Each row of the table is one of 7 crystals of 5 elements. The electronic permittivity, effective hole mass and formation energy are given for each. The calculations used r2SCAN and were run in the unnamed plane-wave code.

| crystal | structure | electronic relative permittivity | hole mass (mₑ) | formation energy (eV/atom) |
|---|---|---|---|---|
| Al4GaInAs2P4 | C2 | 8.404 | 0.29 | -0.61 |
| CsKAgSbCl6 | F-43m | 4.045 | 0.40 | -1.47 |
| MgCu2SiSe3S | Cm | 6.887 | 0.52 | -0.69 |
| In2Ag2IBr2Cl | P4mm | 4.460 | 0.78 | -0.62 |
| NaCdAgSiS4 | I-4 | 4.836 | 1.26 | -0.82 |
| Zn2AlAgSO3 | Cm | 4.760 | 2.43 | -1.57 |
| ScGaSiGeO7 | P1 | 3.445 | 2.98 | -2.65 |

Start with the extremes. Al4GaInAs2P4 has the highest electronic permittivity in the table, at 8.404. ScGaSiGeO7 has the lowest, at 3.445. Now compare electronic permittivity and formation energy. Crystals with a higher electronic permittivity mostly have a higher formation energy as well. This is a tendency, not a strict rule. Here is a case that breaks the rule. NaCdAgSiS4 has an electronic permittivity of 4.836, In2Ag2IBr2Cl one of 4.460. So the electronic permittivity is higher for NaCdAgSiS4. Its formation energy is -0.82 eV/atom, though, and that is lower than -0.62 eV/atom for In2Ag2IBr2Cl. Now group the crystals. Take the 4 that contain silver. Their electronic permittivity averages 4.525. For the rest, the average is 6.245.